For 11 crystals of space group R3m, I calculated formation energy and elastic constant C11 with PET-OMat-S+D3(BJ) in UPET 0.3.1, and the table collects them.

| crystal | formation energy (eV/atom) | C11 (GPa) |
|---|---|---|
| Rb4CdAsP | −0.33 | 25.2 |
| NaAgCl2 | −1.25 | 32.6 |
| CdSiN2 | −0.24 | 219.6 |
| ZrHfNi2Sn2 | −0.70 | 237.8 |
| AlIn3Sb3P | −0.06 | 86.1 |
| AlGa4P5 | −0.44 | 159.5 |
| In2TeSe | −0.37 | 55.5 |
| AlGaSbAs | −0.20 | 110.1 |
| ZnCd3SeS3 | −0.68 | 90.1 |
| Hg7Se2S5 | −0.18 | 78.5 |
| BiSbSe3 | −0.34 | 76.9 |

Of all entries, ZrHfNi2Sn2 shows the highest elastic constant C11, 237.8 GPa, and Rb4CdAsP the lowest, 25.2 GPa. There's no obvious connection between elastic constant C11 and formation energy in these numbers.